Table of density and mean nearest-neighbour distance for crystals of four elements

The density and mean nearest-neighbour distance in the following table are calculated values. They were obtained with SevenNet-l3i5 in SevenNet for 19 crystals of four elements. The column with the mean atomic mass was not calculated in the simulations but taken from the formula of each crystal.

| crystal | density (g/cm³) | mean atomic mass (u) | mean nearest-neighbour distance (Å) |
|---|---|---|---|
| Mg3ScGaO6 (R3m) | 3.61 | 26 | 1.9909 |
| BaSrTi2S6 (P4/mmm) | 3.81 | 51 | 2.5981 |
| Al2GaBN4 (Cm) | 4.07 | 24 | 1.7497 |
| Ca2ZrTiO6 (P4/mcc) | 4.16 | 32 | 2.0927 |
| Ba2ClOF (Cmme) | 4.24 | 69 | 2.7353 |
| GaCuSO (P3m1) | 4.94 | 45 | 2.1230 |
| KAg2SbTe4 (I-42m) | 5.00 | 111 | 2.8974 |
| Ga2In2SbAs3 (Cm) | 5.28 | 89 | 2.5778 |
| ZrCdCu2Se4 (I-42m) | 5.29 | 81 | 2.5066 |
| ZrIn2S2N2 (P-6m2) | 5.43 | 59 | 2.4186 |
| CdCu2SiTe4 (I-42m) | 5.64 | 97 | 2.6157 |
| Ba2FeTeO6 (Fm-3m) | 6.45 | 55 | 2.1823 |
| CaSn2PbO6 (Amm2) | 7.06 | 58 | 2.1652 |
| HfGe2SnO8 (P2) | 7.18 | 48 | 1.9418 |
| Ba2SnPbO6 (I4/m) | 7.41 | 70 | 2.2536 |
| Ba2SrHf3O9 (P4/mmm) | 7.88 | 69 | 2.2556 |
| HfTa3Se5O3 (Pmm2) | 7.96 | 97 | 2.2324 |
| ScPb2SbO6 (P4/mmm) | 8.18 | 68 | 2.1793 |
| HfCoNiSi2 (C2/m) | 8.66 | 70 | 2.3674 |

The mean nearest-neighbour distance ranges from 1.7497 Å for Al2GaBN4 to 2.8974 Å for KAg2SbTe4. If you compare the mean atomic mass and the mean nearest-neighbour distance column, you will see that a higher mean atomic mass mostly goes with a larger mean nearest-neighbour distance. Not every pair fits. Take HfTa3Se5O3 (mean atomic mass 97 u, mean nearest-neighbour distance 2.2324 Å) and BaSrTi2S6 (mean atomic mass 51 u, mean nearest-neighbour distance 2.5981 Å): HfTa3Se5O3 has the higher mean atomic mass, yet its mean nearest-neighbour distance is smaller. Ba2ClOF and ScPb2SbO6 have nearly the same mean atomic mass (69 u and 68 u), but their mean nearest-neighbour distance differs clearly: 2.7353 Å against 2.1793 Å.